## Mean nearest-neighbour distance, electron affinity, minimum direct gap and ionisation energy calculated for films with (100) faces

The mean nearest-neighbour distance, electron affinity, minimum direct gap and ionisation energy shown here were obtained from PBEsol calculations in VASP for 9 films with (100) faces.

| crystal | crystal structure | film | mean nearest-neighbour distance (Å) | electron affinity (eV) | minimum direct gap (eV) | ionisation energy (eV) |
|---|---|---|---|---|---|---|
| LiCuBr2(100) | Pmn2_1 | 8.0 Å | 2.389 | 3.09 | 2.1 | 5.179 |
| Al2GaN3(100) | Cmc2_1 | 14.1 Å | 1.869 | 3.13 | 2.8 | 5.913 |
| Ga2InAs2P(100) | Imm2 | 4.1 Å | 2.377 | 3.68 | 1.7 | 5.290 |
| CaTiO3(100) | Pnma | 8.2 Å | 1.956 | 4.03 | 2.3 | 6.304 |
| SiO2(100) | rutile | 6.3 Å | 1.730 | 4.11 | 4.7 | 8.763 |
| Sn2SeS(100) | Pmn2_1 | 8.2 Å | 2.624 | 4.15 | 1.0 | 5.118 |
| AlIn2N3(100) | Cmc2_1 | 10.2 Å | 1.965 | 4.40 | 0.9 | 5.282 |
| Si9C(100) | Imm2 | 3.7 Å | 2.090 | 4.46 | 1.1 | 5.204 |
| SnO2(100) | Pbcn | 9.5 Å | 2.019 | 6.80 | 1.3 | 7.971 |

I found that a higher ionisation energy usually went together with a smaller mean nearest-neighbour distance. The trend was broken by SnO2(100) and Al2GaN3(100): although the ionisation energy of SnO2(100) (7.971 eV) was higher than that of Al2GaN3(100) (5.913 eV), its mean nearest-neighbour distance (2.019 Å) was larger than that of Al2GaN3(100) (1.869 Å). Of all the crystals in the table, SiO2(100) had the highest ionisation energy (8.763 eV), and Sn2SeS(100) had the lowest ionisation energy (5.118 eV).